The table below lists the mean nearest-neighbour distance and band gap of 11 crystals of space group R3m, all calculated with PBE+D3(BJ) in GPAW.

| crystal | mean nearest-neighbour distance (Å) | band gap (eV) |
|---|---|---|
| CuHClF | 1.549 | 1.118 |
| NiSO | 2.052 | 0.000 |
| MoAsF | 2.306 | 1.067 |
| W4SeS7 | 2.418 | 0.890 |
| NiBrCl | 2.444 | 0.771 |
| Zn2TeSe | 2.496 | 0.605 |
| Al7GaTe4Se4 | 2.537 | 0.593 |
| InTlS3 | 2.612 | 0.000 |
| MoAsI | 2.624 | 0.000 |
| ZrTeSe | 2.762 | 0.000 |
| In2Te2S | 2.801 | 0.000 |

A larger mean nearest-neighbour distance mostly goes with a smaller band gap in this table, although the trend is not strict. Not every crystal fits, though. Zn2TeSe has a larger mean nearest-neighbour distance than NiSO (2.496 Å against 2.052 Å), yet a larger band gap (0.605 eV against 0.000 eV).